The table below lists the density, volume per atom and density of states near the Fermi level of 12 crystals that contain tantalum, which I calculated with r2SCAN in VASP.

```
crystal	density (g/cm³)	volume per atom (Å³)	DOS within 0.2 eV of the Fermi level (states/eV per atom)
ZrTaC2 (R-3m)	10.2	12.0	0.270
TiTaAl2 (P4/mmm)	7.2	16.3	0.599
TaNbP2 (Pmmn)	8.6	16.2	0.564
Ta3NbRu4 (Pmmm)	13.6	15.9	0.796
Ti5Ta (P-62m)	6.6	17.5	1.352
HfTaRu4Si4 (P4/mmm)	9.7	15.1	0.473
TaW2N3 (R32)	15.7	10.4	0.449
Ta3GeSn2 (P3m1)	10.3	22.8	0.639
TaNb3C2N2 (Pmm2)	9.5	11.2	0.532
TaNbMo2P4 (Amm2)	8.1	15.1	0.453
TaPtSi2 (P4/mmm)	12.4	14.5	0.496
TaRu (R-3m)	14.4	16.2	0.980
```

Of the crystals in the table, Ta3GeSn2 has the largest volume per atom (22.8 Å³) and TaW2N3 the smallest (10.4 Å³). Crystals with a larger volume per atom tend to have a higher density of states near the Fermi level as well, although the trend is not without exceptions. This does not hold for TaNbMo2P4 and TaNb3C2N2. Although the volume per atom of TaNbMo2P4 is larger (15.1 Å³ compared with 11.2 Å³), its density of states near the Fermi level of 0.453 states/eV per atom is lower than the 0.532 states/eV per atom of TaNb3C2N2. A similar departure occurs for TiTaAl2 relative to Ta3NbRu4: the volume per atom is larger for TiTaAl2 (16.3 Å³ versus 15.9 Å³), but the density of states near the Fermi level is lower for TiTaAl2 (0.599 states/eV per atom versus 0.796 states/eV per atom).

Calculations of this kind cannot tell whether every crystal listed here can be synthesised, and some are known only as computed structures.